# The maximum zone-centre phonon frequency without LO shift, volume per atom and bulk modulus of crystals of space group Pmm2

With PET-OMat-S in UPET, the maximum zone-centre phonon frequency without LO shift, volume per atom and bulk modulus were calculated for 8 crystals of space group Pmm2, and the table collects the results.

| crystal | max. phonon at Γ, no LO shift (cm⁻¹) | volume per atom (Å³) | bulk modulus (GPa) |
|---|---|---|---|
| Hf2Ti3W3Si8 | 411 | 15.70 | 154.7 |
| La2Al3In | 313 | 25.35 | 52.7 |
| In4BiSbP2 | 274 | 32.06 | 41.8 |
| Fe2Co2Ni7Pt | 273 | 11.39 | 191.4 |
| In4Sb2AsP | 265 | 32.11 | 43.0 |
| Ni3Cu3Sb2 | 228 | 13.70 | 132.1 |
| Cu2AgIr | 223 | 14.23 | 150.7 |
| CuAg5Sn2 | 147 | 18.69 | 73.9 |

At the extremes of maximum zone-centre phonon frequency without LO shift stand Hf2Ti3W3Si8 with 411 cm⁻¹ and CuAg5Sn2 with 147 cm⁻¹. No evident pattern links the maximum zone-centre phonon frequency without LO shift to the volume per atom among these crystals. Among the crystals, 3 contain copper. Their mean maximum zone-centre phonon frequency without LO shift is 199 cm⁻¹, that of the others 307 cm⁻¹. Although the maximum zone-centre phonon frequency without LO shift of In4BiSbP2 (274 cm⁻¹) is close to that of Fe2Co2Ni7Pt (273 cm⁻¹), their volume per atom differs clearly: 32.06 Å³ against 11.39 Å³.